**Density of states near the Fermi level and formation energy of crystals that contain yttrium**

Values of density of states near the Fermi level and formation energy for 8 crystals that contain yttrium are given below. They were computed with GPAW 26.7.0 using PBEsol.

| crystal | structure | DOS within 0.2 eV of the Fermi level (states/eV per atom) | formation energy (eV/atom) |
|---|---|---|---|
| YGa3Pt | I-4m2 | 0.423 | -0.7283 |
| YAgTeO | P3m1 | 0.306 | -1.3887 |
| YCuAs2 | P4/nmm | 0.248 | -0.8780 |
| LuYMgGe2 | Cmmm | 0.276 | -0.8038 |
| YCu2 | Imma | 0.624 | -0.2626 |
| Y2MgGe2 | P4/mbm | 0.302 | -0.8572 |
| YFe2 | cubic Laves | 0.944 | -0.0981 |
| Y2MgNiAu | Cmmm | 0.744 | -0.5808 |

Density of states near the Fermi level and formation energy tend to rise together across the table. The tendency does not hold for YAgTeO compared with LuYMgGe2. Although YAgTeO has the higher density of states near the Fermi level (0.306 states/eV per atom, against 0.276 states/eV per atom for LuYMgGe2), its formation energy of -1.3887 eV/atom is lower than the -0.8038 eV/atom of LuYMgGe2.

Calculations like these do not establish that every listed crystal can be made. Some are known only on paper.